For 11 films with (100) faces, the surface energy and mean nearest-neighbour distance given here were computed at the SevenNet-l3i5 level using SevenNet.

| crystal | crystal structure | film | surface energy (J/m²) | mean nearest-neighbour distance (Å) |
|---|---|---|---|---|
| TiW(100) | Cmmm | 6.3 Å | 2.89 | 2.63 |
| TiCu(100) | P4/nmm | 9.4 Å | 1.86 | 2.56 |
| Pt2SiGe(100) | Pmma | 9.8 Å | 0.69 | 2.49 |
| NiPdGe2(100) | Pmn2_1 | 3.5 Å | 0.71 | 2.47 |
| Pd2SiGe(100) | Pmn2_1 | 6.9 Å | 0.94 | 2.45 |
| Cu2GeSe3(100) | Imm2 | 8.0 Å | 0.28 | 2.39 |
| LaCuTeO(100) | P4/nmm | 4.1 Å | 0.41 | 2.38 |
| V8N(100) | P4_2/mnm | 12.9 Å | 2.52 | 2.19 |
| ZrHfTi2N4(100) | I4/mmm | 6.6 Å | 1.45 | 2.15 |
| Si3GeC2(100) | I-4m2 | 4.9 Å | 1.36 | 1.94 |
| TiO2(100) | C2/m | 17.6 Å | 0.73 | 1.86 |

In this set of crystals, the surface energy shows no clear dependence on the mean nearest-neighbour distance. The highest surface energy in the table belongs to TiW(100) (2.89 J/m²), and the lowest to Cu2GeSe3(100) (0.28 J/m²). For the 5 entries that contain germanium, the surface energy averages 0.80 J/m². The corresponding mean for the other entries is 1.64 J/m².